## Table of volume per atom, density and minimum direct gap for crystals of space group P-3m1 that contain oxygen

Listed below are 8 crystals of space group P-3m1 that contain oxygen with their volume per atom, density and minimum direct gap, calculated in Quantum ESPRESSO at the PBE level.

```
crystal     volume per atom (Å³)  density (g/cm³)  minimum direct gap (eV)
Zr2TiO6                   10.595              5.7                     2.03
AlGa3Cu4O8                11.093              5.8                     1.69
ZrHf2O6                   10.990              9.1                     3.70
V2Tl4O7                   19.395              6.8                     2.62
K3Cr2CuO8                 15.237              3.2                     1.17
LaYO3                     15.207              6.0                     3.75
La2SeO2                   20.967              6.2                     2.56
Y2SeO2                    17.501              5.5                     2.48
```

The minimum direct gap is largest for LaYO3, at 3.75 eV, and smallest for K3Cr2CuO8, at 1.17 eV. Crystals with a larger minimum direct gap tend to have a higher density. LaYO3 and V2Tl4O7 depart from this tendency. The minimum direct gap of LaYO3 is larger (3.75 eV against 2.62 eV), but its density is lower (6.0 g/cm³ against 6.8 g/cm³). A further exception concerns Y2SeO2 and AlGa3Cu4O8: Y2SeO2 has the larger minimum direct gap (2.48 eV against 1.69 eV), yet its density is lower (5.5 g/cm³ against 5.8 g/cm³). For ZrHf2O6 and LaYO3, the minimum direct gap nearly coincides (3.70 eV, 3.75 eV), while the density separates them (9.1 g/cm³, 6.0 g/cm³).